### Crystals of space group Fmmm: calculated electron–phonon coupling constant and Poisson's ratio

The following table gives calculated values of electron–phonon coupling constant and Poisson's ratio for 7 crystals of space group Fmmm. The calculations were carried out in the unnamed code at the PBEsol level.

| crystal | electron–phonon coupling λ | Poisson's ratio |
|---|---|---|
| NbMoSi | 0.7 | 0.290 |
| TiMoSi | 0.5 | 0.257 |
| HfMoSi | 0.6 | 0.255 |
| ZrMoSi | 0.5 | 0.251 |
| NbW2Si6 | 0.2 | 0.186 |
| TaW2Si6 | 0.2 | 0.185 |
| VW2Si6 | 0.2 | 0.184 |

As a rule, though not without exceptions, the crystals with a higher Poisson's ratio are also those with a larger electron–phonon coupling constant. One pair that departs from this trend is TiMoSi and HfMoSi. Although the Poisson's ratio of TiMoSi is higher (0.257 compared with 0.255), its electron–phonon coupling constant of 0.5 is smaller than the 0.6 found for HfMoSi. The mean Poisson's ratio amounts to 0.263 among the 4 crystals that contain molybdenum and to 0.185 among the remaining ones. When one element is exchanged for the next one down its group, as in TiMoSi 0.257, ZrMoSi 0.251, HfMoSi 0.255, the Poisson's ratio neither rises nor falls consistently. The calculated Poisson's ratio reaches its largest value for NbMoSi, namely 0.290, and its smallest for VW2Si6, namely 0.184.